### Table of density and lattice parameter a for crystals of space group Fm-3m

For 6 crystals of space group Fm-3m we computed the density and lattice parameter a at the MEAM level in LAMMPS. The results are given in the following table. The mean atomic mass in the table comes straight from the formula, not from the calculations.

| crystal | density (g/cm³) | a (Å) | mean atomic mass (u) |
|---|---|---|---|
| Co7Pt | 10.43 | 7.29 | 75.95 |
| NbFe3 | 8.26 | 5.94 | 65.11 |
| FeNi3 | 8.54 | 5.65 | 57.98 |
| CrFe3 | 7.73 | 5.74 | 54.88 |
| Cr3Fe | 7.39 | 5.75 | 52.96 |
| Li3Mg | 0.92 | 6.88 | 11.28 |

Crystals with a higher mean atomic mass tend to have a higher density as well, though not in every case. The trend does not hold for NbFe3 and FeNi3. The mean atomic mass is 65.11 u for NbFe3 and 57.98 u for FeNi3, while the density is 8.26 g/cm³ for NbFe3, which is lower than the 8.54 g/cm³ of FeNi3. NbFe3 has the heavier atoms but still the lower density, since they are spread over 13.09 Å³ per atom, compared with 11.28 Å³ in FeNi3. For the density, the range runs from 0.92 g/cm³ for Li3Mg up to 10.43 g/cm³ for Co7Pt.